Calculated formation energy and volume per atom of crystals of space group C2

This page collects calculated formation energy and volume per atom for 12 crystals of space group C2. The calculations used MACE-MPA-0+D3(BJ) as implemented in MACE 0.3.16. Unlike the other columns, the mean atomic mass needs no calculation and follows from the formula.

```
crystal,mean atomic mass (u),formation energy (eV/atom),volume per atom (Å³)
Bi4S3O3,98.01,-0.8927,20.1
Y2TaNbO8,48.30,-3.3975,12.5
Si2GeO6,24.98,-2.6040,13.0
P4S3O3,26.81,-0.8597,19.0
LaLuSi2O7,43.82,-3.4741,13.4
Lu4S5O,87.62,-2.3892,21.0
As4S3O3,44.39,-0.6811,20.6
AlGa5Sb4As2,84.37,-0.1705,26.6
Si2SnO6,30.10,-2.5077,14.1
ZrTiI8,115.43,-1.1906,38.5
HfSi4GeO12,30.86,-2.8632,14.0
Sb4S3O3,63.12,-0.8513,21.2
```

The volume per atom and the formation energy tend to rise together: where the volume per atom is larger, the formation energy is usually higher. ZrTiI8 goes against this tendency. Its volume per atom is larger than that of As4S3O3 (38.5 Å³ against 20.6 Å³), yet its formation energy is lower (-1.1906 eV/atom against -0.6811 eV/atom). The series P4S3O3 19.0 Å³, As4S3O3 20.6 Å³, Sb4S3O3 21.2 Å³, Bi4S3O3 20.1 Å³ shows no steady trend in the volume per atom down the group.